Comparison of outward shift of the neighbours, defect formation energy and maximum shift of a host atom across platinum vacancies

All 17 platinum vacancies in the table were calculated in UPET 0.3.1 with PET-OMat-S, and the outward shift of the neighbours, defect formation energy and maximum shift of a host atom given are the resulting values.

```
crystal     crystal structure                                                                defect  mean outward shift of neighbours (Å)  defect formation energy (eV)  max. shift of a host atom (Å)
PtMo3                   Pm-3n                                          Pt vacancy, cell of 31 atoms                                 -0.05                         3.485                          0.054
Al3CuPt                  P3m1  Pt vacancy, +2% biaxial strain in the (0001) plane, cell of 44 atoms                                 -0.07                         3.391                          0.178
Fe12PdPt3              I4/mmm                            Pt vacancy (site 2 of 2), cell of 31 atoms                                 -0.07                         2.751                          0.087
NbPt2Si3               Pmc2_1                           Pt vacancy (10-fold site), cell of 23 atoms                                 -0.07                         2.254                          0.193
Ni2Pt                    Immm                                          Pt vacancy, cell of 26 atoms                                 -0.06                         1.841                          0.070
NiPt                   P4/mmm                                          Pt vacancy, cell of 31 atoms                                 -0.06                         1.687                          0.060
NaPt2Se3               P6_3mc                            Pt vacancy (4-fold site), cell of 23 atoms                                  0.16                         1.627                          1.397
YPt3               Cu3Au type                                          Pt vacancy, cell of 31 atoms                                 -0.02                         1.564                          0.083
Pt8Si3Ge                 P2/m            Pt vacancy (next to 1 Ge, 6 Pt and 3 Si), cell of 23 atoms                                 -0.05                         1.442                          0.227
Cu3Pt              Cu3Au type                                          Pt vacancy, cell of 31 atoms                                 -0.05                         1.318                          0.046
AuPt7                   Fm-3m                          Pt vacancy (next to 12 Pt), cell of 31 atoms                                 -0.07                         1.219                          0.065
PdPt                     R-3m                                          Pt vacancy, cell of 31 atoms                                 -0.06                         1.182                          0.066
GaHg2PtPb2               R-3m                                          Pt vacancy, cell of 23 atoms                                 -0.09                         0.934                          0.884
MnPt7                   Fm-3m                            Pt vacancy (site 1 of 3), cell of 31 atoms                                 -0.06                         0.765                          0.067
Zn2Pt            antifluorite                                          Pt vacancy, cell of 23 atoms                                  0.01                         0.645                          0.007
PtSi                     Pnma                                          Pt vacancy, cell of 31 atoms                                 -0.11                         0.525                          0.240
Pt2Ge                   P-62m                           Pt vacancy (10-fold site), cell of 26 atoms                                 -0.14                        -0.182                          0.351
```

The defect formation energy is highest for the Pt vacancy in PtMo3 and lowest for the Pt vacancy in Pt2Ge, at 3.485 eV and -0.182 eV respectively. Set against each other, the outward shift of the neighbours and the defect formation energy of these crystals show no clear connection. For the defect energies, the defects are neutral and the pure elements serve as the source and sink of atoms.